Table of change in volume per atom, distance to the site's neighbours and maximum gap near the Fermi level for point defects in crystals that contain lanthanum

Here 19 point defects in crystals that contain lanthanum are compared by their change in volume per atom, distance to the site's neighbours and maximum gap near the Fermi level, each value calculated with PBEsol as implemented in the unnamed code.

```
crystal    crystal structure                                               defect  change in volume (%)  mean distance to neighbours (Å)  max. gap near the Fermi level (eV)
La5YO9                    Cm                            P-doped, cell of 30 atoms                   7.2                           2.8313                                 2.3
La2O3                   C2/m  16.7% Ba, −4.5% biaxial strain in the (11-20) plane                   4.3                           2.6776                                 3.2
LaN3O6                   R3m                           Ba-doped, cell of 50 atoms                   2.8                           2.7901                                 2.1
Ba2LaTaO6                R-3                                              16.7% F                   2.1                           2.2286                                 3.8
LaBiTeO2                I4mm                           Ge-doped, cell of 25 atoms                   1.3                           2.3897                                 1.1
CaLa2S4                I-42d                           Se-doped, cell of 28 atoms                   0.8                           3.1028                                 1.9
La2Ti2O7              Cmc2_1                                              7.14% N                   0.6                           1.9174                                 1.4
Ba2LaNbO6               C2/m                                             16.7% Sn                   0.5                           2.0787                                 3.3
LaYCuAuO4              P-6m2                           Mn-doped, cell of 48 atoms                   0.3                           1.8205                                 0.4
LaScO3                  Pnma                           Sr-doped, cell of 40 atoms                   0.1                           2.6777                                 4.0
LaBi2IO4              P4/mmm                           Mg-doped, cell of 32 atoms                   0.0                           2.0725                                 1.6
LaYTa2O8                  C2                           Mo-doped, cell of 48 atoms                  -0.1                           1.8724                                 2.6
La3SbO3                 C2/m                                             16.7% Ge                  -0.2                           3.7540                                 0.4
LaY3O6                  P3m1                           Lu-doped, cell of 40 atoms                  -0.3                           2.1691                                 4.0
La3Au3Bi4              I-43d                           Se-doped, cell of 40 atoms                  -0.5                           2.8774                                 0.4
LaBiTe2O              P4/nmm                           Se-doped, cell of 30 atoms                  -1.2                           2.6577                                 0.5
La2MgGeO6                R-3                           Si-doped, cell of 40 atoms                  -1.5                           1.8087                                 4.3
CsLaS2                  R-3m                           Cd-doped, cell of 28 atoms                  -1.9                           2.7872                                 2.2
LaFeBi2O6                 R3                           Ge-doped, cell of 30 atoms                  -3.6                           1.9845                                 0.7
```

For this set, knowing distance to the site's neighbours tells us little about maximum gap near the Fermi level. Averaged over the 5 crystals that contain bismuth, the maximum gap near the Fermi level comes to 0.9 eV, compared with 2.6 eV for the rest.